### Table of elastic constant C12 and density for crystals that contain nitrogen

This entry collects 7 crystals that contain nitrogen. For each one I list the elastic constant C12 and density, calculated in UPET 0.3.1 at the PET-MAD-S 1.6 level.

```json
[
  {"crystal": "Al4Sb2PN", "structure": "R3m", "C12 (GPa)": 815, "density (g/cm³)": 3.773},
  {"crystal": "Ti3VAl2N2", "structure": "P3m1", "C12 (GPa)": 39, "density (g/cm³)": 4.514},
  {"crystal": "InBPN", "structure": "R3m", "C12 (GPa)": 74, "density (g/cm³)": 5.120},
  {"crystal": "Y2InN3", "structure": "I4/mmm", "C12 (GPa)": 63, "density (g/cm³)": 6.579},
  {"crystal": "Ta2V3CN4", "structure": "I4/mmm", "C12 (GPa)": 283, "density (g/cm³)": 10.067},
  {"crystal": "W2Mo3N5", "structure": "P-6m2", "C12 (GPa)": 188, "density (g/cm³)": 11.913},
  {"crystal": "Au4BrN", "structure": "I-4m2", "C12 (GPa)": 95, "density (g/cm³)": 12.801}
]
```

Sorting by the density does not bring the elastic constant C12 into any recognisable order. The elastic constant C12 runs from 39 GPa for Ti3VAl2N2 up to 815 GPa for Al4Sb2PN. Some of these crystals exist only on paper, and nothing in these calculations tells me whether they can be made.